We calculated the density, formation energy and mean nearest-neighbour distance of 13 crystals of space group Pmm2 with r2SCAN as implemented in VASP 6.6.1, and the table that follows reports the values obtained. No calculation was needed for the mean atomic mass, which is obtained directly from the chemical formula.

```
crystal     density (g/cm³)  formation energy (eV/atom)  mean nearest-neighbour distance (Å)  mean atomic mass (u)
Al3GaSb4                4.7                      0.0905                                2.689                  79.7
SnPb3Se2S2              7.2                     −0.5896                                2.860                 120.3
CaZr2PbO6               6.1                     −3.1364                                2.114                  52.6
TaWMo2P4                9.6                     −0.6917                                2.464                  85.1
TaGeSnC                 8.2                      0.5392                                2.249                  96.1
LiNb2AlO6               4.5                     −2.6241                                1.848                  31.6
HfNbW2Si4               9.9                     −0.1723                                2.574                  93.9
In3SbP2                 5.1                     −0.2837                                2.611                  88.0
Mg3Zn5Te8               4.8                     −0.7349                                2.681                  88.8
ZrTi6TaSi8              5.4                     −0.4759                                2.624                  49.0
GaBAsN                  5.2                     −0.0934                                1.826                  42.4
CuIrW2                 17.9                      0.0298                                2.696                 155.9
Ga2BiSb                 6.4                     −0.1161                                2.693                 117.5
```

Of all the crystals listed, CuIrW2 shows the highest density (17.9 g/cm³) and LiNb2AlO6 the lowest (4.5 g/cm³). Crystals with a higher mean atomic mass tend to have a higher density as well, although the trend is not strict. One pair that departs from this trend is Mg3Zn5Te8 and CaZr2PbO6. Although the mean atomic mass of Mg3Zn5Te8 is higher (88.8 u compared with 52.6 u), its density of 4.8 g/cm³ is lower than the 6.1 g/cm³ found for CaZr2PbO6. The comparison of Mg3Zn5Te8 and CaZr2PbO6 shows that heavier atoms do not by themselves mean a higher density. The atoms of Mg3Zn5Te8 take up more room, 30.5 Å³ against 14.4 Å³ per atom, and since density is mean atomic mass over volume per atom, this makes Mg3Zn5Te8 the less dense crystal. Splitting the table into the 3 crystals that contain tungsten and the rest, we obtain mean density values of 12.5 g/cm³ and 5.8 g/cm³, respectively.